Crystals of space group P3m1 that contain sulfur: volume per atom and formation energy

For 13 crystals of space group P3m1 that contain sulfur, I calculated volume per atom and formation energy with PBEsol in VASP 6.6.1, and the table collects them.

```
crystal      volume per atom (Å³)  formation energy (eV/atom)
Pb6Te2SeS3                   35.5                     -0.3294
Hg4Pb2Te3S3                  33.2                     -0.1691
HgPb3S4                      31.4                     -0.2768
ReWTeS9                      28.6                      0.1964
AuBiS2                       26.0                      0.0301
Mg2Cd2TeS3                   25.9                     -0.8915
Ba3AsPS8                     25.2                     -1.2187
Zn6Te3Se2S                   24.6                     -0.5133
BePbS2                       21.9                     -0.5530
Zn3HgS4                      20.7                     -0.6252
Cd2SO                        20.3                     -0.7366
Li4SeS3                      16.5                     -0.9433
Zr4Hf2CS5                    16.4                     -1.4138
```

The highest formation energy in the table belongs to ReWTeS9 at 0.1964 eV/atom, and the lowest to Zr4Hf2CS5 at -1.4138 eV/atom. Crystals with a higher formation energy mostly have a larger volume per atom as well, though not in every case. Not every crystal follows the trend. For ReWTeS9 the formation energy is 0.1964 eV/atom, higher than the -0.3294 eV/atom of Pb6Te2SeS3, and still its volume per atom (28.6 Å³) is smaller than that of Pb6Te2SeS3 (35.5 Å³).

Keep in mind that some of these crystals exist only on paper, and calculations of this kind cannot tell whether each one can be made.